### Calculated elastic constant C33, Poisson's ratio and elastic constant C13 for crystals of space group R3m

This table lists elastic constant C33, Poisson's ratio and elastic constant C13 for 10 crystals of space group R3m, all calculated with optB88-vdW in CP2K 2026.2.

```json
[
  {"crystal": "InSe", "C33 (GPa)": 33.12, "Poisson's ratio": 0.28, "C13 (GPa)": 13.8},
  {"crystal": "InS", "C33 (GPa)": 36.67, "Poisson's ratio": 0.27, "C13 (GPa)": 14.8},
  {"crystal": "SnBiSbTe4", "C33 (GPa)": 37.61, "Poisson's ratio": 0.24, "C13 (GPa)": 21.2},
  {"crystal": "BiSbTeSe2", "C33 (GPa)": 39.48, "Poisson's ratio": 0.25, "C13 (GPa)": 22.2},
  {"crystal": "GeSb2Te2S2", "C33 (GPa)": 51.86, "Poisson's ratio": 0.29, "C13 (GPa)": 25.7},
  {"crystal": "ReSeS", "C33 (GPa)": 54.33, "Poisson's ratio": 0.30, "C13 (GPa)": 32.0},
  {"crystal": "ReTeS", "C33 (GPa)": 61.18, "Poisson's ratio": 0.31, "C13 (GPa)": 33.7},
  {"crystal": "In2SbAs", "C33 (GPa)": 78.20, "Poisson's ratio": 0.29, "C13 (GPa)": 23.0},
  {"crystal": "InBSb2", "C33 (GPa)": 109.49, "Poisson's ratio": 0.30, "C13 (GPa)": 32.4},
  {"crystal": "Al2SbAs", "C33 (GPa)": 116.60, "Poisson's ratio": 0.24, "C13 (GPa)": 26.6}
]
```

The 4 crystals that contain sulfur have a mean Poisson's ratio of 0.29, the rest 0.27. In most cases, a crystal with a higher Poisson's ratio also has a higher elastic constant C13. InSe and Al2SbAs don't follow the trend. The Poisson's ratio of InSe is 0.28, that of Al2SbAs 0.24, yet InSe has the lower elastic constant C13: 13.8 GPa against 26.6 GPa.